For 15 crystals of three elements, the maximum atomic spin moment, mean nearest-neighbour distance and density were computed at the rev-vdW-DF2 level with VASP. The results are collected in the table.

```
crystal  structure  max. spin moment of an atom (μB)  mean nearest-neighbour distance (Å)  density (g/cm³)
Fe3Se2S     P4/nmm                               0.1                                 2.23            5.707
Co3Se2S     P4/nmm                               0.3                                 2.24            6.049
CuSn7O8         Cm                               0.3                                 2.15            5.887
TiSbO3        P4mm                               0.5                                 1.97            5.507
VMoO5         P4/n                               0.6                                 1.74            4.023
FeB2N3         R32                               0.7                                 1.51            3.683
NiWO4         Cmmm                               1.2                                 1.94            8.037
NiBrCl         R3m                               1.4                                 2.45            4.514
Ti3VO6          R3                               1.6                                 1.99            4.690
MnSbS3        C2/m                               2.5                                 2.37            4.331
FeRu2Sn    Heusler                               3.1                                 2.68           10.570
VFeBr6          R3                               3.5                                 2.51            4.612
CrPCl        P-6m2                               3.7                                 2.40            3.267
CrFeBr6         R3                               3.7                                 2.51            4.571
MnFeCl4       C2/m                               4.4                                 2.48            3.244
```

Where the mean nearest-neighbour distance is larger, the maximum atomic spin moment is, as a rule, larger too. An exception is formed by Fe3Se2S and FeB2N3: the mean nearest-neighbour distance of Fe3Se2S (2.23 Å) is larger than that of FeB2N3 (1.51 Å), yet its maximum atomic spin moment (0.1 μB) is smaller than that of FeB2N3 (0.7 μB). For Co3Se2S relative to NiWO4, too, the tendency is not observed. With 2.24 Å against 1.94 Å, the mean nearest-neighbour distance of Co3Se2S is larger, whereas its maximum atomic spin moment of 0.3 μB is smaller than the value of 1.2 μB found for NiWO4. The maximum atomic spin moment is 1.4 μB for NiBrCl and 4.4 μB for MnFeCl4, a clear difference, even though the mean nearest-neighbour distance is almost the same (2.45 Å and 2.48 Å).